Refractive index, density, mean nearest-neighbour distance and maximum zone-centre phonon frequency without LO shift of crystals that contain hafnium

What follows are the calculated refractive index, density, mean nearest-neighbour distance and maximum zone-centre phonon frequency without LO shift of 13 crystals that contain hafnium. The method was PBEsol, and the program was the unnamed code.

```
crystal,structure,long-wavelength refractive index,density (g/cm³),mean nearest-neighbour distance (Å),"max. phonon at Γ, no LO shift (cm⁻¹)"
Zr3HfO8,P-42m,2.34,7.263,2.07,702.94
MgHfIn2O6,P-3m1,2.21,6.956,2.09,664.96
ZrHf3O8,P-42m,2.30,9.504,2.06,710.66
HfSiO4,I4_1/amd,2.00,6.953,1.71,1006.89
HfO2,rutile,2.19,9.335,2.08,787.26
HfSO,P2_13,2.71,8.363,2.23,595.78
ZrHfO4,I-4m2,2.08,6.570,2.06,629.47
HfRhSb,half-Heusler,3.98,11.083,2.70,205.16
Hf3SnO8,Immm,2.17,8.706,2.08,775.10
ThHf2O6,C2/m,2.09,8.824,2.05,719.03
Mg4HfSiO8,F-43m,1.84,4.876,1.87,830.40
Hf3GeO8,P-43m,2.24,9.636,1.96,731.88
BaCaHf2O6,Amm2,2.13,7.456,2.14,786.70
```

As a rule, the refractive index is lower where the maximum zone-centre phonon frequency without LO shift is higher. Hf3GeO8 and ZrHfO4 break the pattern. The maximum zone-centre phonon frequency without LO shift of Hf3GeO8, 731.88 cm⁻¹, is higher than the 629.47 cm⁻¹ of ZrHfO4. Even so, its refractive index is higher: 2.24 against 2.08. The refractive index spans a range from 1.84 for Mg4HfSiO8 to 3.98 for HfRhSb.

Not all of these crystals are known to be makeable. Calculations of this kind cannot settle that, and some exist only on paper.